Calculated density of states near the Fermi level and minimum optical phonon frequency for crystals that contain germanium

We calculated the density of states near the Fermi level and minimum optical phonon frequency of 10 crystals that contain germanium with WC in SIESTA, and the table collects the results.

| crystal | DOS within 0.2 eV of the Fermi level (states/eV per atom) | min. optical phonon at Γ (cm⁻¹) |
|---|---|---|
| Ge4TeSe2S (Pmm2) | 0.0 | -97 |
| NaGe2 (CdI2 type) | 0.5 | 113 |
| SiGe2C (Pmm2) | 0.2 | 129 |
| Zn2Ge (antifluorite) | 0.2 | 164 |
| GePb2C (R3m) | 0.3 | 38 |
| Nb4GeC3 (P-43m) | 0.5 | 109 |
| HgGeH6 (Fm-3m) | 0.1 | 178 |
| Si2GeSn (P3m1) | 0.1 | 59 |
| NiRuGe2 (P4/mmm) | 0.5 | 118 |
| Ta4GeC3 (P-43m) | 0.4 | 94 |

Knowing the minimum optical phonon frequency of a crystal in this table says little about its density of states near the Fermi level. Read the negative entries in the frequency table as imaginary frequencies. They mean the structure is not stable in the form shown.